Calculated ionisation energy and minimum direct gap for sheets that contain silicon

Calculations with rVV10 in the unnamed code gave the ionisation energy and minimum direct gap for 8 sheets that contain silicon, which are tabulated below.

```json
[
  {"crystal": "Al2Si4O11", "form": "single layer", "ionisation energy (eV)": 7.07, "minimum direct gap (eV)": 4.2},
  {"crystal": "In2SiS3", "form": "single layer", "ionisation energy (eV)": 5.23, "minimum direct gap (eV)": 2.3},
  {"crystal": "SiP", "form": "single layer", "ionisation energy (eV)": 5.92, "minimum direct gap (eV)": 2.0},
  {"crystal": "SiS2", "form": "parallel, S over S", "ionisation energy (eV)": 6.61, "minimum direct gap (eV)": 1.8},
  {"crystal": "ScSiSe3", "form": "2 layers", "ionisation energy (eV)": 6.24, "minimum direct gap (eV)": 1.4},
  {"crystal": "SiBiTe3", "form": "2 layers", "ionisation energy (eV)": 5.21, "minimum direct gap (eV)": 1.1},
  {"crystal": "SiTe2", "form": "2 layers", "ionisation energy (eV)": 5.11, "minimum direct gap (eV)": 1.0},
  {"crystal": "SiSbTe3", "form": "2 layers", "ionisation energy (eV)": 4.99, "minimum direct gap (eV)": 0.9}
]
```

The extremes of the ionisation energy were 7.07 eV for Al2Si4O11 and 4.99 eV for SiSbTe3. Across the table, the ionisation energy and the minimum direct gap mostly increased together. Against this tendency, the ionisation energy of SiS2 (6.61 eV) exceeded that of In2SiS3 (5.23 eV), while the minimum direct gap of SiS2, at 1.8 eV, was smaller than that of In2SiS3, at 2.3 eV. For the 3 crystals that contain tellurium, the mean ionisation energy came to 5.10 eV. For the remaining crystals it came to 6.21 eV.